In the table I have put together the maximum shift of a host atom and outward shift of the neighbours of 13 point defects in crystals that contain germanium. I calculated every value myself in UPET 0.3.1 at the PET-MAD-S 1.6 level.

```
crystal    crystal structure                                                                                              defect  max. shift of a host atom (Å)  mean outward shift of neighbours (Å)
Si3Ge3Sn2                 Cm                                         Ge-on-Si antisite (next to 3 Ge and 1 Sn), cell of 32 atoms                           0.05                                 0.047
SiGe4                   C2/m                                                                 Ge-on-Si antisite, cell of 30 atoms                           0.05                                 0.044
Si2Ge                   C2/m  Ge-on-Si antisite (next to 2 Ge and 2 Si), −3% biaxial strain in the (001) plane, cell of 36 atoms                           0.04                                 0.039
MgGeN2                  R-3m                                                                         N vacancy, cell of 27 atoms                           0.08                                −0.022
SiGe5N8                 R-3m                                                          N vacancy (next to 4 Ge), cell of 27 atoms                           0.16                                −0.027
VW4Si7Ge3                 Cm                                                          Si vacancy (site 3 of 7), cell of 29 atoms                           0.16                                −0.027
Si3Ge                   Cmcm                                                                 Si-on-Ge antisite, cell of 32 atoms                           0.04                                −0.037
W3Si5Ge                   Cm                                                          Si vacancy (site 3 of 5), cell of 26 atoms                           0.19                                −0.039
SiGeO4                  Cmmm        O vacancy (next to 2 Ge and 1 Si), −1.5% biaxial strain in the (001) plane, cell of 23 atoms                           0.20                                −0.104
Si3Ge2Sn                P3m1                                                                 Si-on-Sn antisite, cell of 24 atoms                           0.20                                −0.165
SiGeSn2O8                 C2                                                                 Ge-on-Sn antisite, cell of 24 atoms                           0.22                                −0.199
Si3Ge7                   R3m                                                          Si vacancy (site 3 of 3), cell of 29 atoms                           0.49                                −0.286
GeP                        –                                                   Ge vacancy (site 3 of 3), sheet, cell of 35 atoms                           2.24                                −0.659
```

There is a rough trend in the table. The crystals with a larger outward shift of the neighbours usually have a smaller maximum shift of a host atom. For the N vacancy in MgGeN2 and the Si-on-Ge antisite in Si3Ge, the relation is reversed. The outward shift of the neighbours of the N vacancy in MgGeN2 is larger (−0.022 Å against −0.037 Å), but its maximum shift of a host atom is larger (0.08 Å against 0.04 Å). The outward shift of the neighbours ranges from −0.659 Å for the Ge vacancy in GeP to 0.047 Å for the Ge-on-Si antisite in Si3Ge3Sn2.